### The band gap and ionisation energy of sheets that contain sulfur

The band gap and ionisation energy of 7 sheets that contain sulfur are listed below. They were computed with VASP, using HSE06. These calculations start from structures relaxed with PBE+D3(BJ).

```
crystal,form,band gap (eV),ionisation energy (eV)
TiS3,single layer,1.1,5.84
TiS2,single layer,0.6,6.05
HfTiS4,single layer,1.1,6.52
Sn2SeS3,4 layers,1.5,6.86
Hf2TiSnS8,single layer,1.3,6.87
Al2Cu2Bi2S3Cl8,2 layers,2.3,6.99
SiS2,3 layers,4.2,7.18
```

The ionisation energy and the band gap tend to rise together. Where the ionisation energy is higher, the band gap is mostly larger too. Compare TiS2 with TiS3. The ionisation energy is higher for TiS2 (6.05 eV) than for TiS3 (5.84 eV). Still, the band gap of TiS2 is smaller, at 0.6 eV against 1.1 eV.